Lattice parameter a and formation energy for a set of crystals of space group P-42m

Listed below are the calculated lattice parameter a and formation energy of 11 crystals of space group P-42m. The calculations were done with PBEsol in Quantum ESPRESSO.

\begin{tabular}{lrr}
\hline
crystal & a (Å) & formation energy (eV/atom) \\
\hline
ZrTi3O8 & 4.8429 & -3.16 \\
Y2ScGaN4 & 5.0219 & -1.25 \\
AlGa2BP4 & 5.2379 & -0.32 \\
Si14GeC & 5.3121 & 0.08 \\
Ga5CuSe8 & 5.4226 & -0.53 \\
MgCdCu4Sn2S8 & 5.5117 & -0.54 \\
Zn4TeSe2S & 5.6728 & -0.60 \\
In4As2PN & 5.7429 & -0.04 \\
Zn2CdP2 & 5.7514 & 0.09 \\
Zn2CdAs2 & 5.9592 & 0.10 \\
Zn2CdSb2 & 6.3238 & 0.18 \\
\hline
\end{tabular}

- The formation energy ranges from -3.16 eV/atom for ZrTi3O8 to 0.18 eV/atom for Zn2CdSb2.
- Looking down the table, one sees that the formation energy mostly follows the lattice parameter a: crystals with a larger lattice parameter a usually have a higher formation energy.
- Zn4TeSe2S is an exception to this trend: its lattice parameter a is larger than that of AlGa2BP4 (5.6728 Å against 5.2379 Å), yet its formation energy is lower (-0.60 eV/atom against -0.32 eV/atom).